## Summary of density of states near the Fermi level, maximum zone-centre phonon frequency without LO shift, bulk modulus and Young's modulus in crystals of space group Pmmm

The table lists the density of states near the Fermi level, maximum zone-centre phonon frequency without LO shift, bulk modulus and Young's modulus of 6 crystals of space group Pmmm, calculated with PBE in VASP 6.6.1.

```
crystal   DOS within 0.2 eV of the Fermi level (states/eV per atom)  max. phonon at Γ, no LO shift (cm⁻¹)  bulk modulus (GPa)  Young's modulus (GPa)
Fe2CoAg                                                         0.7                                238.14              133.51                    116
Fe2CoCu                                                         0.9                                270.95              160.60                    133
FeNiPdPt                                                        0.9                                220.93              192.99                    214
AgIrRu2                                                         1.2                                198.59              204.51                    289
TaCoRhRu                                                        0.9                                221.88              261.35                    347
VAlB4                                                           0.3                                949.76              238.97                    413
```

- In this set, the density of states near the Fermi level is highest for AgIrRu2 (1.2 states/eV per atom) and lowest for VAlB4 (0.3 states/eV per atom).
- Across the table, maximum zone-centre phonon frequency without LO shift and density of states near the Fermi level mostly move in opposite directions, a higher maximum zone-centre phonon frequency without LO shift usually meaning a lower density of states near the Fermi level.
- Fe2CoCu runs against this trend: its maximum zone-centre phonon frequency without LO shift is higher than that of Fe2CoAg (270.95 cm⁻¹ against 238.14 cm⁻¹), yet its density of states near the Fermi level, at 0.9 states/eV per atom, is higher than the 0.7 states/eV per atom of Fe2CoAg.